## Minimum optical phonon frequency, maximum zone-centre phonon frequency without LO shift and lattice parameter a, computed for crystals of space group P4mm that contain tellurium

Listed here are 11 crystals of space group P4mm that contain tellurium with their minimum optical phonon frequency, maximum zone-centre phonon frequency without LO shift and lattice parameter a. The values come from calculations with PBEsol, run in VASP.

```json
[
  {"crystal": "Rb2Cu2TeSe", "min. optical phonon at Γ (cm⁻¹)": -46.59, "max. phonon at Γ, no LO shift (cm⁻¹)": 147.3, "a (Å)": 4.449},
  {"crystal": "SrHfSb2Te2", "min. optical phonon at Γ (cm⁻¹)": 51.16, "max. phonon at Γ, no LO shift (cm⁻¹)": 153.9, "a (Å)": 4.225},
  {"crystal": "K2Cu2TeSe", "min. optical phonon at Γ (cm⁻¹)": -25.37, "max. phonon at Γ, no LO shift (cm⁻¹)": 163.1, "a (Å)": 4.376},
  {"crystal": "Cu2Ag2TeSe", "min. optical phonon at Γ (cm⁻¹)": 30.72, "max. phonon at Γ, no LO shift (cm⁻¹)": 165.7, "a (Å)": 4.186},
  {"crystal": "Na2Ag2TeSe", "min. optical phonon at Γ (cm⁻¹)": 46.50, "max. phonon at Γ, no LO shift (cm⁻¹)": 168.2, "a (Å)": 4.348},
  {"crystal": "CsNa2CuTe2", "min. optical phonon at Γ (cm⁻¹)": -59.49, "max. phonon at Γ, no LO shift (cm⁻¹)": 217.6, "a (Å)": 5.281},
  {"crystal": "Li2Ag2TeSe", "min. optical phonon at Γ (cm⁻¹)": 58.63, "max. phonon at Γ, no LO shift (cm⁻¹)": 298.4, "a (Å)": 4.152},
  {"crystal": "Li2Cu2TeSe", "min. optical phonon at Γ (cm⁻¹)": 50.16, "max. phonon at Γ, no LO shift (cm⁻¹)": 314.6, "a (Å)": 3.990},
  {"crystal": "TiPbTeO2", "min. optical phonon at Γ (cm⁻¹)": 70.39, "max. phonon at Γ, no LO shift (cm⁻¹)": 418.6, "a (Å)": 3.868},
  {"crystal": "MoTeO6", "min. optical phonon at Γ (cm⁻¹)": -105.53, "max. phonon at Γ, no LO shift (cm⁻¹)": 955.9, "a (Å)": 5.331},
  {"crystal": "WTeO6", "min. optical phonon at Γ (cm⁻¹)": -105.93, "max. phonon at Γ, no LO shift (cm⁻¹)": 994.5, "a (Å)": 5.359}
]
```

Crystals with a larger lattice parameter a tend to have a lower minimum optical phonon frequency. Against the trend, SrHfSb2Te2 combines a larger lattice parameter a than Cu2Ag2TeSe (4.225 Å versus 4.186 Å) with a higher minimum optical phonon frequency (51.16 cm⁻¹ versus 30.72 cm⁻¹). The lattice parameter a ranges from 3.868 Å for TiPbTeO2 to 5.359 Å for WTeO6. Close in lattice parameter a at 4.376 Å and 4.348 Å, K2Cu2TeSe and Na2Ag2TeSe stand well apart in minimum optical phonon frequency, at -25.37 cm⁻¹ and 46.50 cm⁻¹. Split by whether they contain selenium, the crystals give mean lattice parameters a of 4.250 Å for the 6 that do and 4.813 Å for the others. Imaginary phonon frequencies appear in the table with a negative sign. If one is present, the structure is not stable in the form shown.